# Table of calculated transverse speed of sound and minimum optical phonon frequency for crystals of three elements

This section reports calculated transverse speed of sound and minimum optical phonon frequency for 10 crystals of three elements. All values were obtained with MEAM as implemented in LAMMPS.

| crystal | structure | transverse speed of sound (km/s) | min. optical phonon at Γ (cm⁻¹) |
|---|---|---|---|
| MnFe2Co | C2/m | 2.926 | 75 |
| FeCoNi6 | P4/mmm | 3.240 | 146 |
| MnCo2Ni5 | Cmmm | 3.086 | 148 |
| MnFe2Ni3 | P2/m | 2.172 | 60 |
| FeCo2Ni | Pmm2 | 3.069 | 123 |
| Fe3Co2Ni | P2/m | 2.832 | 66 |
| MnFe2Co3 | Cmmm | 2.893 | 73 |
| Fe4CoNi3 | P4mm | 2.664 | 65 |
| FeCoNi6 | Pmm2 | 3.117 | 149 |
| MnFeNi6 | Fm-3m | 2.970 | 135 |

Crystals with a higher transverse speed of sound tend to have a higher minimum optical phonon frequency as well, although the relation is not strict. Not every pair follows the trend, however. FeCoNi6 (P4/mmm) has a higher transverse speed of sound than MnCo2Ni5, with 3.240 km/s compared with 3.086 km/s, but its minimum optical phonon frequency of 146 cm⁻¹ is lower than the 148 cm⁻¹ of MnCo2Ni5. Of the crystals in the table, FeCoNi6 (Pmm2) has the highest minimum optical phonon frequency at 149 cm⁻¹, and MnFe2Ni3 the lowest at 60 cm⁻¹.